Crystals of space group P3m1 that contain oxygen: electronic permittivity and Poisson's ratio

This entry collects the electronic permittivity and Poisson's ratio of 8 crystals of space group P3m1 that contain oxygen. The values are results of PBE calculations performed with VASP.

| crystal | electronic relative permittivity | Poisson's ratio |
|---|---|---|
| ZrHfGeO6 | 6.14 | 0.35 |
| Ba2SrTi3O9 | 5.65 | 0.32 |
| BaSr2Ti2SnO9 | 5.46 | 0.24 |
| LiYSeO | 4.97 | 0.38 |
| La2LuYO6 | 4.56 | 0.40 |
| LiYSO | 4.45 | 0.35 |
| LaLuSO2 | 4.17 | 0.32 |
| YAlO3 | 3.90 | 0.26 |

Of the crystals in the table, ZrHfGeO6 has the highest electronic permittivity, at 6.14, and YAlO3 the lowest, at 3.90. Within this set of crystals, the electronic permittivity shows no evident dependence on the Poisson's ratio. Averaged over the 4 crystals that contain yttrium, the electronic permittivity amounts to 4.47. For the others, the average is 5.36.